Table of elastic constant C12, elastic constant C11, Young's modulus and mean nearest-neighbour distance for crystals that contain yttrium

For 14 crystals that contain yttrium, I calculated the elastic constant C12, elastic constant C11, Young's modulus and mean nearest-neighbour distance with PBEsol in GPAW 26.7.0. The results are in the table below.

```
crystal	C12 (GPa)	C11 (GPa)	Young's modulus (GPa)	mean nearest-neighbour distance (Å)
YScAlN3 (P3m1)	129.23	374.6	312	2.2091
YNbSN2 (P-6m2)	148.16	253.5	174	2.1811
YH2F (P4/mmm)	3.62	99.7	53	2.1233
Y6AlGaC2 (Fm-3m)	33.54	184.2	158	2.6095
Y4AsPSe3 (P-6m2)	52.81	93.9	42	2.7855
YScN2 (P4/mmm)	94.85	375.2	341	2.3338
LaYAl2O6 (P4/mmm)	132.86	379.0	345	2.0100
YNi2 (cubic Laves)	106.46	190.5	145	2.6429
YAl3 (Cu3Au type)	39.78	165.2	155	2.9851
YIn (CsCl type)	60.45	73.7	63	3.2031
YMg (CsCl type)	38.34	54.0	55	3.2524
Ba2YNbO6 (Fm-3m)	73.92	297.5	212	2.2078
YPtBi (half-Heusler)	68.55	159.8	120	2.8761
YTl3 (Cu3Au type)	48.27	80.2	56	3.2953
```

There is a general tendency for the Young's modulus to be higher where the elastic constant C11 is higher. An exception can be seen in YH2F, whose elastic constant C11 (99.7 GPa) is higher than that of YIn (73.7 GPa), while its Young's modulus (53 GPa) is lower than that of YIn (63 GPa). Likewise, Y4AsPSe3 has a higher elastic constant C11 than YMg, at 93.9 GPa against 54.0 GPa, but a lower Young's modulus, at 42 GPa against 55 GPa. Taking separately the 3 crystals that contain nitrogen, I find a mean Young's modulus of 276 GPa, compared with 128 GPa for the other crystals. In the table, LaYAl2O6 has the highest Young's modulus and Y4AsPSe3 the lowest Young's modulus, with values of 345 GPa and 42 GPa respectively.